## Net spin moments per atom of crystals that contain oxygen

Here are the net spin moments per atom of 13 crystals that contain oxygen, as obtained from PBE calculations with FLEUR. All geometries come from an earlier relaxation with PBEsol. The mean atomic mass follows from the formula alone and was not computed.

```
crystal	net moment per atom (μB)	mean atomic mass (u)
Ti2AlGaO6 (R3)	0.200	28.84
BaSrZrRuO6 (F-43m)	0.200	51.32
CeZnSbO (P4/nmm)	0.245	85.81
HfV3O8 (P-4m2)	0.250	38.28
NbVO4 (Pc)	0.333	34.64
SrRu2PbO6 (Fm-3m)	0.342	59.30
VAlO3 (R32)	0.400	25.18
LiPrSO (P4/nmm)	0.500	48.98
LaCrAsO (P4/nmm)	0.573	70.46
FePbO3 (cubic perovskite)	0.690	62.21
Cr2O3 (R-3c)	1.200	30.40
Ho2SeO2 (P-3m1)	1.599	88.17
Fe2SO (R-3m)	1.624	39.94
```

For this set, knowing the mean atomic mass tells you little about the net spin moment per atom.